**Crystals of space group P2_1 that contain nitrogen: volume per atom and lattice parameter c**

This table covers 11 crystals of space group P2_1 that contain nitrogen. For each, it gives the volume per atom and lattice parameter c. We calculated them with PET-OMAD-S in UPET.

| crystal | volume per atom (Å³) | c (Å) |
|---|---|---|
| Pt2AsN3 | 11.709 | 5.28 |
| ZnH4SN2 | 9.916 | 7.03 |
| ZnH4SeN2 | 10.896 | 7.16 |
| Al2GaPN2 | 13.301 | 5.81 |
| Ga4AsPN2 | 15.711 | 6.96 |
| SiGeN2O | 12.892 | 5.38 |
| Zn3MoN4 | 12.296 | 6.57 |
| Cd2SiGeN4 | 12.422 | 6.77 |
| MgZnSi2N4 | 10.466 | 6.35 |
| Zn2SiGeN4 | 10.780 | 6.33 |
| ZnTeH4N2 | 12.760 | 7.40 |

We find no clear link between the lattice parameter c and the volume per atom here.